Point defects in crystals that contain nitrogen: change in volume per atom and distance to the site's neighbours

Below are 9 point defects in crystals that contain nitrogen with their change in volume per atom and distance to the site's neighbours, all calculated with MACE-MPA-0 using MACE 0.3.16.

\begin{tabular}{lrrrr}
\hline
crystal & crystal structure & defect & change in volume (\%) & mean distance to neighbours (Å) \\
\hline
BeSiN2 & Pna2\_1 & B-doped, cell of 64 atoms & -1.25 & 1.6392 \\
AlGa4InN6 & P3m1 & C-doped, cell of 48 atoms & 0.30 & 1.9668 \\
TaNbN2 & P-6m2 & C-doped, cell of 36 atoms & 0.19 & 2.2079 \\
TiMo3N4 & P-3m1 & 25\% B, +2\% biaxial strain in the (0001) plane & 2.32 & 2.2312 \\
Zr5C3N2 & R-3m & Ti-doped, cell of 30 atoms & -1.19 & 2.2703 \\
YSc3AlN5 & Imm2 & 20\% C & 2.87 & 2.3383 \\
InAlN2 & Cm & P-doped, cell of 36 atoms & 3.12 & 2.3502 \\
TiTaNbN3 & P-6m2 & 16.7\% Bi & 4.17 & 2.3773 \\
Li5NCl2 & R-3m & Si-doped, cell of 32 atoms & 9.35 & 2.4254 \\
\hline
\end{tabular}

The distance to the site's neighbours ranges from 1.6392 Å for B-doped BeSiN2 to 2.4254 Å for Si-doped Li5NCl2. Where the change in volume per atom is larger, the distance to the site's neighbours tends to be larger as well. An exception: C-doped AlGa4InN6 has a larger change in volume per atom than Ti-doped Zr5C3N2 (0.30 % against -1.19 %), and still its distance to the site's neighbours of 1.9668 Å is smaller than that of Ti-doped Zr5C3N2, 2.2703 Å.